## Band gap and effective hole mass of crystals that contain oxygen: Calculated Values

Calculated with PW91 in FLEUR MaX-R8.1, the band gap and effective hole mass of 6 crystals that contain oxygen are collected in the table below. Structures come from a prior relaxation with PBEsol. Unlike the other columns, the mean atomic mass follows directly from the formula.

| crystal | mean atomic mass (u) | band gap (eV) | hole mass (mₑ) |
|---|---|---|---|
| BeO (wurtzite) | 12.51 | 7.668 | 1.050 |
| LaLuO3 (P3m1) | 72.38 | 4.114 | 1.266 |
| LaScO3 (R-3c) | 46.37 | 4.097 | 0.830 |
| ZrSnO4 (Cmmm) | 45.66 | 2.217 | 1.620 |
| TiSiO4 (Cmmm) | 23.32 | 1.117 | 1.783 |
| GaInAg2O4 (P2/m) | 58.03 | 0.399 | 0.676 |

Across the table, the mean atomic mass says little about the band gap. At 7.668 eV, the band gap of BeO is the largest in the set, and at 0.399 eV, that of GaInAg2O4 is the smallest.